The minimum direct gaps given here for 6 crystals that contain sodium are computed values. They come from WC calculations carried out with Elk. Before these calculations, all structures had been relaxed with r2SCAN. The mean atomic mass in the table comes from the formula alone. No calculation was needed for it.

```
crystal         structure  mean atomic mass (u)  minimum direct gap (eV)
NaI             rock salt                 74.95                      3.5
NaF             rock salt                 20.99                      6.4
NaMgF3   cubic perovskite                 20.86                      6.6
NaLi2Sb           Heusler                 39.66                      1.7
NaBr            rock salt                 51.45                      4.1
NaCl            rock salt                 29.22                      5.1
```

In this table, the mean atomic mass mostly falls as the minimum direct gap rises. A few crystals may depart from this. An example against the trend is NaI. Its minimum direct gap of 3.5 eV exceeds the 1.7 eV of NaLi2Sb. Its mean atomic mass of 74.95 u is nonetheless higher than that of NaLi2Sb, which is 39.66 u. For NaF 6.4 eV, NaCl 5.1 eV, NaBr 4.1 eV, NaI 3.5 eV, the minimum direct gap decreases monotonically. The only change along the series is one element descending its group.